A look at minimum direct gaps across crystals that contain tungsten

Below you'll find the minimum direct gaps of 8 crystals that contain tungsten. Everything was calculated in Quantum ESPRESSO 7.5 at the PBEsol level. The geometries come from an earlier relaxation with rev-vdW-DF2. Just to be clear, the mean atomic mass comes from the formula, not from the calculations.

```
crystal,mean atomic mass (u),minimum direct gap (eV)
WSiGe2O8 (P3),40,3.122
WCl2O2 (Pmc2_1),57,1.893
WSeS (R3m),98,1.735
WMo3S8 (Imm2),61,1.492
WMo3Se8 (Imm2),92,1.155
WTe2 (P6_3/mmc),146,0.999
WMo3Te8 (Imm2),124,0.867
W4Te7Se (P3m1),142,0.640
```

WSiGe2O8 has the largest minimum direct gap here, 3.122 eV. At the other end is W4Te7Se, with 0.640 eV. Crystals with a larger minimum direct gap mostly have a lower mean atomic mass. WSeS and WMo3S8 don't follow the trend. The minimum direct gap of WSeS is 1.735 eV, that of WMo3S8 1.492 eV, yet WSeS has the higher mean atomic mass: 98 u against 61 u. Take the 3 crystals that contain tellurium: mean minimum direct gap 0.835 eV. The others: mean minimum direct gap 1.879 eV. Minimum direct gap decreases step by step as one element moves down its group: WMo3S8 1.492 eV, WMo3Se8 1.155 eV, WMo3Te8 0.867 eV.